Table of volume per atom and density for crystals of space group P-3m1

I ran PBE calculations in VASP 6.6.1 for 10 crystals of space group P-3m1, and the table collects their volume per atom and density. The mean atomic mass is not a calculated result. It follows from the formula.

```
crystal   mean atomic mass (u)  volume per atom (Å³)  density (g/cm³)
Ta2C3                       80                  10.2             13.0
YHf2O2                      96                  14.9             10.7
Pt2Se3                     125                  21.5              9.7
Pb3TeSe2                   151                  31.6              7.9
In6O                       101                  24.0              7.0
Ag3S2                       78                  19.5              6.6
MgNiTe2                     85                  22.6              6.2
MgSi2N2                     22                  13.8              2.6
MoH6                        15                  10.3              2.3
Al2H3                       11                   8.8              2.1
```

Volume per atom ranges from 8.8 Å³ for Al2H3 up to 31.6 Å³ for Pb3TeSe2. I see a general tendency for a larger volume per atom to go with a higher mean atomic mass. One exception is MgSi2N2: its volume per atom is larger than that of Ta2C3 (13.8 Å³ against 10.2 Å³), yet its mean atomic mass is lower (22 u against 80 u). The volume per atom hardly separates Ta2C3 (10.2 Å³) from MoH6 (10.3 Å³). The mean atomic mass does: 80 u against 15 u.